Computed volume per atom and density across elemental crystals

Calculated values of volume per atom and density are given for 9 elemental crystals. The calculations used r2SCAN in ABINIT 10.8.3.

| crystal | volume per atom (Å³) | density (g/cm³) |
|---|---|---|
| Zn (hcp) | 14.4 | 7.53 |
| Si (I4_1/amd) | 15.3 | 3.06 |
| Pt (hcp) | 15.5 | 20.89 |
| Al (hcp) | 16.1 | 2.78 |
| Sb (I4/mmm) | 27.7 | 7.29 |
| Bi (C2/m) | 34.0 | 10.21 |
| Te (P3_121) | 35.5 | 5.97 |
| Bi (R-3m) | 36.8 | 9.43 |
| Ba (fcc) | 67.6 | 3.38 |

In this table the density and the volume per atom show no clear relation. The density follows from the mean atomic mass in u over the volume per atom in Å³, multiplied by 1.6605 to convert to g/cm³. Values of volume per atom range from 14.4 Å³ for Zn to 67.6 Å³ for Ba.